## Elastic constant C12, Poisson's ratio and minimum optical phonon frequency of crystals that contain nitrogen

Below are 15 crystals that contain nitrogen. For each one, the table shows the elastic constant C12, Poisson's ratio and minimum optical phonon frequency that come out of our MACE-MPA-0 calculations in MACE 0.3.16.

| crystal | structure | C12 (GPa) | Poisson's ratio | min. optical phonon at Γ (cm⁻¹) |
|---|---|---|---|---|
| B2PN | P3m1 | 108.86 | 0.2899 | 270.1 |
| Mg4VN4 | P-43m | 67.27 | 0.2453 | 171.2 |
| Sc4AlN5 | R-3m | 117.32 | 0.2090 | 126.8 |
| ScGaN2 | P3m1 | 71.97 | 0.3209 | 119.5 |
| Cr3WN4 | P-6m2 | 190.64 | 0.2953 | 102.2 |
| Hf2NbC2N | P3m1 | 163.35 | 0.2418 | 96.3 |
| Zr2V3N5 | R-3m | 167.24 | 0.3134 | 89.8 |
| Zr3Ge3N8 | R3 | 69.48 | 0.3207 | 87.3 |
| YScIn2N4 | R3m | 98.29 | 0.2581 | 81.2 |
| Y2ScGaN4 | R3m | 122.31 | 0.2973 | 69.0 |
| TaV4CN4 | P3m1 | 188.04 | 0.3320 | 67.3 |
| AcN | wurtzite | 77.32 | 0.3942 | 61.0 |
| Ta3W3N4 | P4mm | 347.94 | 0.3520 | 46.5 |
| HfW2N3 | I4/mmm | 310.13 | 0.3732 | 45.0 |
| MgTl2N2 | R-3m | 64.03 | 0.3314 | 43.9 |

Of all these crystals, MgTl2N2 shows the lowest minimum optical phonon frequency at 43.9 cm⁻¹, while B2PN reaches 270.1 cm⁻¹, the highest minimum optical phonon frequency here. The table shows a clear tendency. Crystals whose minimum optical phonon frequency is higher mostly have a Poisson's ratio that is lower. ScGaN2 breaks this: its minimum optical phonon frequency is 119.5 cm⁻¹ against 81.2 cm⁻¹ for YScIn2N4, so it has the higher minimum optical phonon frequency, yet its Poisson's ratio of 0.3209 is higher than the 0.2581 of YScIn2N4. B2PN and Hf2NbC2N break the pattern too: B2PN has the higher minimum optical phonon frequency (270.1 cm⁻¹ against 96.3 cm⁻¹), yet its Poisson's ratio is higher, 0.2899 against 0.2418.